# Crystals with the cubic Laves structure, with calculated lattice parameters a

Using VASP 6.6.1 and r2SCAN, the lattice parameters a were calculated for 14 crystals with the cubic Laves structure. The results are tabulated below. The mean atomic mass is not a calculated result but follows directly from the chemical formula.

\begin{tabular}{lrr}
\hline
crystal & a (Å) & mean atomic mass (u) \\
\hline
Au2Bi & 8.03 & 200.97 \\
LaPt2 & 7.82 & 176.36 \\
Ta2Ga & 7.70 & 143.87 \\
In2Ru & 7.77 & 110.24 \\
CdRu2 & 7.30 & 104.85 \\
Sb2P & 8.54 & 91.50 \\
InSe2 & 8.46 & 90.92 \\
Sr2Y & 10.37 & 88.05 \\
WS2 & 7.06 & 82.65 \\
In2B & 8.28 & 80.15 \\
TaSi2 & 6.90 & 79.04 \\
CsAl2 & 8.92 & 62.29 \\
TiCo2 & 6.65 & 55.24 \\
AsS2 & 7.55 & 46.35 \\
\hline
\end{tabular}

Of all entries, Sr2Y shows the largest lattice parameter a (10.37 Å). At the other end stands TiCo2, with 6.65 Å. Within this table, knowing the mean atomic mass of a crystal gives little indication of its lattice parameter a.